For 6 films with (0001) faces, the work function and density of states near the Fermi level were calculated with LDA using GPAW and are given below. The crystal structures had previously been relaxed with r2SCAN.

| crystal | crystal structure | film | work function (eV) | DOS within 0.2 eV of the Fermi level (states/eV per atom) |
|---|---|---|---|---|
| In(0001) | hcp | 15.8 Å | 4.1 | 0.480 |
| LuAl3(0001) | P6_3/mmc | 9.2 Å | 4.2 | 0.688 |
| NbSi2(0001) | P6_422 | 8.8 Å | 4.2 | 0.785 |
| Cu2Sn3(0001) | P6_3/mmc | 18.8 Å | 4.5 | 0.368 |
| HfCu2P2(0001) | P-3m1 | 18.2 Å | 4.8 | 0.150 |
| Ag(0001) | P6_3/mmc | 11.7 Å | 4.9 | 0.293 |

The highest density of states near the Fermi level in the table is found for NbSi2(0001) (0.785 states/eV per atom), the lowest for HfCu2P2(0001) (0.150 states/eV per atom). As a rule, crystals whose density of states near the Fermi level is higher have a smaller work function. An exception is formed by NbSi2(0001) and In(0001): NbSi2(0001) has the higher density of states near the Fermi level (0.785 states/eV per atom against 0.480 states/eV per atom), yet its work function is larger (4.2 eV against 4.1 eV).